Here we have 12 crystals that contain nitrogen. Their longitudinal speed of sound and elastic constant C12 were computed with PBEsol, using ABINIT.

| crystal | longitudinal speed of sound (km/s) | C12 (GPa) |
|---|---|---|
| B3PN2 (I-4m2) | 13.564 | 50.18 |
| Ga2InN3 (I-4m2) | 6.567 | 61.82 |
| AlBAsN (R3m) | 8.268 | 71.74 |
| YN (rock salt) | 7.575 | 82.57 |
| YGaN2 (P3m1) | 5.806 | 91.66 |
| HfN (rock salt) | 6.084 | 110.56 |
| YScInN3 (P3m1) | 7.148 | 111.63 |
| ScInN2 (R-3m) | 7.215 | 113.49 |
| ScInN2 (P3m1) | 5.856 | 129.47 |
| ScAlIn2N4 (R-3m) | 7.359 | 129.91 |
| ScGaN2 (R-3m) | 7.901 | 137.24 |
| AlN (zinc blende) | 10.544 | 157.65 |

The highest longitudinal speed of sound in the table belongs to B3PN2 (13.564 km/s), the lowest to YGaN2 (5.806 km/s). For these crystals, the longitudinal speed of sound does not follow the elastic constant C12 in any consistent way.

Whether all of these crystals can be made is not something these calculations show. A few of them exist only on paper.